What follows are calculated band gaps for 16 crystals that contain aluminium. I did the calculations in GPAW at the LDA level. All structures had been relaxed with PBEsol first, and I used them as they were. The mean atomic mass is not something I calculated. It follows directly from the formula.

| crystal | structure | band gap (eV) | mean atomic mass (u) |
|---|---|---|---|
| LiAlO2 | I4_1/amd | 6.0 | 16.5 |
| AlBO3 | R-3c | 5.7 | 17.2 |
| GaAlN2 | P2/m | 1.6 | 31.2 |
| BaZrAl2O6 | R32 | 3.0 | 37.9 |
| Sc2AlGa3P5N | P31m | 0.2 | 41.2 |
| AlAgO2 | Pna2_1 | 0.8 | 41.7 |
| InAlN2 | P3m1 | 0.7 | 42.5 |
| LaLuAl2O6 | Imm2 | 4.3 | 46.4 |
| AlIn2N3 | Imm2 | 0.6 | 49.8 |
| Al5GaAs6 | P3m1 | 1.1 | 54.5 |
| Al6Se7 | P2_1/m | 0.0 | 55.0 |
| AlGa2SbAs2 | P3m1 | 0.0 | 73.0 |
| Al3GaSb4 | Pmm2 | 0.0 | 79.7 |
| AlAgTeSe | I2_12_12_1 | 0.9 | 85.4 |
| InAlSb2 | P-4m2 | 0.4 | 96.3 |
| InAlSb2 | F-43m | 0.3 | 96.3 |

- Where the band gap is larger, the mean atomic mass is mostly lower.
- I'd point out AlAgTeSe and Sc2AlGa3P5N as a counterexample. AlAgTeSe has a band gap of 0.9 eV and Sc2AlGa3P5N one of 0.2 eV, while their mean atomic masses are 85.4 u and 41.2 u, so the mean atomic mass of AlAgTeSe is higher.
- Among the 5 crystals that contain oxygen, the mean band gap is 4.0 eV, compared with 0.5 eV for the remaining ones.

Band gaps calculated with LDA are usually smaller than measured ones.